**Lattice parameter b and mean nearest-neighbour distance for crystals of space group Pmmn that contain selenium**

The table below gives calculated lattice parameter b and mean nearest-neighbour distance for 9 crystals of space group Pmmn that contain selenium, obtained with MACE-MPA-0 as implemented in MACE.

| crystal | b (Å) | mean nearest-neighbour distance (Å) |
|---|---|---|
| Mg2SeS | 5.38 | 2.638 |
| NaSbSe2 | 5.84 | 2.879 |
| AlInSe2 | 5.64 | 2.635 |
| LiSbSe2 | 5.71 | 2.761 |
| Cd2SeS | 5.63 | 2.765 |
| Zn2SeS | 5.25 | 2.566 |
| ZrTiSe4 | 5.26 | 2.567 |
| Hg2SeS | 5.72 | 2.800 |
| Pb2SeS | 6.13 | 3.026 |

Of the crystals listed, Zn2SeS has the smallest lattice parameter b (5.25 Å) and Pb2SeS the largest (6.13 Å). Sorting the table by lattice parameter b shows that the mean nearest-neighbour distance is mostly larger where the lattice parameter b is larger, though not in every case. One counter-example is AlInSe2, whose lattice parameter b of 5.64 Å is larger than the 5.38 Å of Mg2SeS. Even so, its mean nearest-neighbour distance is smaller, at 2.635 Å compared with 2.638 Å. Moving down the group in the series Zn2SeS 5.25 Å, Cd2SeS 5.63 Å, Hg2SeS 5.72 Å, the lattice parameter b goes up with each step.